# Calculated ionisation energy and mean nearest-neighbour distance of films that contain magnesium

The table lists ionisation energy and mean nearest-neighbour distance for 9 films that contain magnesium, calculated with PBE in the unnamed plane-wave code.

| crystal | crystal structure | film | ionisation energy (eV) | mean nearest-neighbour distance (Å) |
|---|---|---|---|---|
| MgBe3O4(11-20) | P3m1 | 7.2 Å | 5.985 | 1.641 |
| MgWO4(010) | P2/c | 5.8 Å | 7.138 | 1.852 |
| MgGeO3(0001) | R-3 | 18.6 Å | 5.778 | 1.918 |
| MgCdO2(10-10) | R-3m | 3.6 Å | 4.813 | 2.089 |
| MgGeP2(010) | Pna2_1 | 8.2 Å | 5.506 | 2.350 |
| LiMgP(10-10) | P-62m | 22.7 Å | 3.810 | 2.546 |
| Mg4TeSe3(11-20) | R3m | 6.5 Å | 5.664 | 2.566 |
| Mg4SiGe(101) | P4/mmm | 7.2 Å | 3.408 | 2.719 |
| MgCd3HgTe5(100) | Imm2 | 7.0 Å | 5.197 | 2.809 |

Crystals with a larger mean nearest-neighbour distance mostly have a lower ionisation energy. Mg4TeSe3(11-20) and MgCdO2(10-10) break the pattern. The mean nearest-neighbour distance of Mg4TeSe3(11-20) is larger (2.566 Å against 2.089 Å), but its ionisation energy is higher (5.664 eV against 4.813 eV).

The tendency also fails for MgCd3HgTe5(100) and LiMgP(10-10). Although the mean nearest-neighbour distance of MgCd3HgTe5(100) is larger (2.809 Å against 2.546 Å), its ionisation energy is higher (5.197 eV against 3.810 eV). Mean nearest-neighbour distance barely separates LiMgP(10-10) from Mg4TeSe3(11-20) (2.546 Å, 2.566 Å). Ionisation energy does: 3.810 eV against 5.664 eV. Of all entries, MgWO4(010) has the highest ionisation energy (7.138 eV) and Mg4SiGe(101) the lowest (3.408 eV).